Calculated refractive index at 589 nm and minimum direct gap of crystals of four elements

For 14 crystals of four elements we collect here the refractive index at 589 nm and minimum direct gap, obtained from calculations with HSE06 in VASP.

```
crystal             refractive index at 589 nm  minimum direct gap (eV)
MgGe2SeS2 (I4/mmm)                       4.816                    0.879
ScAg2AsS4 (P2/m)                         4.423                    1.475
ScAg2BiS4 (P2/m)                         3.485                    2.225
CdCu2SiTe4 (I-42m)                       3.362                    1.313
MgBe3Ge4P8 (C2)                          3.166                    1.857
ZrGe2SnO6 (P4/mmm)                       2.523                    2.847
Mg2GaAgS4 (I-42m)                        2.198                    3.354
Ba2TaBiO6 (C2/m)                         2.182                    3.598
Ba2BiSbO6 (R-3)                          2.144                    4.003
Rb2KNb3O9 (P3m1)                         2.108                    4.309
La2ScAlO6 (R-3)                          2.030                    6.195
La2AlGaO6 (R-3)                          2.003                    6.005
Sr2TaAlO6 (Fm-3m)                        1.969                    5.212
Mg4ZnHgO6 (P-3m1)                        1.966                    2.604
```

Of the crystals in the table, MgGe2SeS2 has the highest refractive index at 589 nm, at 4.816, and Mg4ZnHgO6 the lowest, at 1.966. The refractive index at 589 nm and the minimum direct gap broadly run against each other: where the refractive index at 589 nm is higher, the minimum direct gap is usually smaller. Compare Ba2BiSbO6 with Mg4ZnHgO6. Although Ba2BiSbO6 has the higher refractive index at 589 nm (2.144 versus 1.966), its minimum direct gap of 4.003 eV is larger than that of Mg4ZnHgO6, which is 2.604 eV. Compare Sr2TaAlO6 and Mg4ZnHgO6: the refractive index at 589 nm is 1.969 and 1.966, nearly identical, whereas the minimum direct gap is 5.212 eV and 2.604 eV. The 8 crystals that contain oxygen have a mean refractive index at 589 nm of 2.116, the others one of 3.575.